## Calculated band gaps of crystals that contain copper

For 16 crystals that contain copper, the band gaps were calculated with mTASK, using VASP. The values are collected below. Structural relaxation was done first, with r2SCAN, and the calculations here were run on the resulting structures. The mean atomic mass is not a calculated result. It follows directly from the formula.

```
crystal       structure  mean atomic mass (u)  band gap (eV)
Cu2HgGeS4         I-42m                 66.07           0.75
BeCu2SnSe4         Aem2                 71.34           0.00
TlCuO2         P6_3/mmc                 74.98           0.00
GaCu2AgSe4        I-42m                 77.57           0.00
InCuSe2           P-4m2                 84.08           0.45
CdCu2SnS4         I-42m                 60.81           0.83
InCuSe2           I-42d                 84.08           0.49
HfZnCu2S4         I-42m                 62.40           1.89
CdCu2SnSe3S          Cm                 78.40           0.47
InCuTe2           P-4m2                108.39           0.62
ScTlCu2O4         P-6m2                 55.05           0.00
Cu3AsSe2S2         Cmm2                 60.95           0.00
Mg2AlCuS4         I-42m                 33.42           3.58
CdCu2SnSe2S2       Fmm2                 72.53           0.62
CuAgSb2Se4       Pmn2_1                 91.35           1.08
GaInCu2Se4          I-4                 78.44           0.81
```

The mean atomic masses do not follow the band gaps in any clear way in these data.